Density, minimum optical phonon frequency, maximum zone-centre phonon frequency without LO shift and volume per atom of crystals that contain indium

This table holds the calculated density, minimum optical phonon frequency, maximum zone-centre phonon frequency without LO shift and volume per atom of 12 crystals that contain indium. The calculations were done in SIESTA at the WC level.

```
crystal            density (g/cm³)  min. optical phonon at Γ (cm⁻¹)  max. phonon at Γ, no LO shift (cm⁻¹)  volume per atom (Å³)
GaInCu2O4 (P-3m1)             6.25                             37.9                                 728.5                  12.5
YInN2 (R3m)                   5.68                             81.4                                 554.3                  16.9
GaIn2N3 (Immm)                7.99                           −137.8                                 532.5                  11.8
GaInP2 (R3m)                  4.42                             60.7                                 352.0                  23.1
GaInAsP (Pmm2)                4.93                             64.0                                 320.6                  24.5
In2O (Pn-3m)                  6.17                            −87.4                                 320.0                  22.0
GaInSbP (Pmm2)                5.11                             51.3                                 302.7                  27.4
Al3In (P-6m2)                 4.31                             30.7                                 298.5                  18.9
AlIn3Sb4 (P-43m)              5.30                             37.2                                 294.4                  33.6
InTe (Pnnm)                   6.83                             22.9                                 171.4                  29.5
In2BrCl (R-3m)                4.39                             45.6                                 124.2                  32.6
BaInBi (P6_3/mmc)             6.96                            −52.8                                 117.6                  36.7
```

BaInBi has the largest volume per atom of all entries (36.7 Å³), while GaIn2N3 has the smallest (11.8 Å³). The volume per atom and the maximum zone-centre phonon frequency without LO shift tend to move in opposite directions: where the volume per atom is larger, the maximum zone-centre phonon frequency without LO shift is usually lower.

An exception: GaInAsP has a volume per atom of 24.5 Å³ and Al3In one of 18.9 Å³, so the volume per atom of GaInAsP is larger. Even so, the maximum zone-centre phonon frequency without LO shift of GaInAsP (320.6 cm⁻¹) is higher than that of Al3In (298.5 cm⁻¹). If you take only the 5 crystals that contain gallium, the mean volume per atom is 19.9 Å³, compared with 27.2 Å³ for the rest.

In this table, imaginary phonon frequencies are listed as negative values. If you see one, the structure is not stable in the form it was computed in.